# Computed density of states near the Fermi level, formation energy and volume per atom of selected crystals of space group P3m1

This section collects density of states near the Fermi level, formation energy and volume per atom for 8 crystals of space group P3m1. All values are my own PBE+D3(BJ) results from VASP.

```
crystal      DOS within 0.2 eV of the Fermi level (states/eV per atom)  formation energy (eV/atom)  volume per atom (Å³)
ScNbSe2S2                                                         0.93                      -1.080                 20.19
TaAsI                                                             0.67                      -0.208                 23.26
NbWTe2Se2                                                         0.58                      -0.452                 22.57
NaGaTeSe                                                          0.53                      -0.194                 29.07
HgSnSe3                                                           0.52                      -0.171                 25.20
ReSnTeS3                                                          0.50                      -0.203                 21.64
HfPd2Te4Se2                                                       0.48                      -0.460                 23.89
TaSnS4                                                            0.32                      -0.785                 20.74
```

On the whole, the formation energy rises with the volume per atom, though not for every pair. HfPd2Te4Se2 goes against this. Its volume per atom is larger than that of ReSnTeS3 (23.89 Å³ against 21.64 Å³), yet its formation energy is lower (-0.460 eV/atom against -0.203 eV/atom).